**Crystals that contain silicon and their maximum zone-centre phonon frequency without LO shift, formation energy and minimum optical phonon frequency**

This section reports the maximum zone-centre phonon frequency without LO shift, formation energy and minimum optical phonon frequency of 8 crystals that contain silicon. The values were computed at the WC level using SIESTA.

| crystal | structure | max. phonon at Γ, no LO shift (cm⁻¹) | formation energy (eV/atom) | min. optical phonon at Γ (cm⁻¹) |
|---|---|---|---|---|
| Si3Bi4 | P-43m | 327.51 | 0.3178 | 38 |
| MgSi2 | CdI2 type | 442.51 | 0.0436 | 138 |
| Au2HgSiSe4 | I-42m | 382.47 | −0.0199 | −39 |
| Cu2HgSiSe4 | I-42m | 399.56 | −0.2417 | 29 |
| ZrNiSi2 | P4/mmm | 374.13 | −0.5312 | −77 |
| Si3N4 | P6_3/m | 1040.25 | −1.3510 | 174 |
| Cd2SiO4 | I4/mmm | 817.87 | −1.7271 | 101 |
| SiO2 | rutile | 930.29 | −2.8315 | 199 |

Crystals with a higher maximum zone-centre phonon frequency without LO shift tend to have a lower formation energy. MgSi2 and ZrNiSi2 run against this tendency. MgSi2 has the higher maximum zone-centre phonon frequency without LO shift (442.51 cm⁻¹ against 374.13 cm⁻¹), yet its formation energy is higher (0.0436 eV/atom against −0.5312 eV/atom). The formation energy ranges from −2.8315 eV/atom for SiO2 to 0.3178 eV/atom for Si3Bi4.

A negative value in this table denotes an imaginary phonon frequency. An imaginary frequency indicates that the structure is not stable in this form.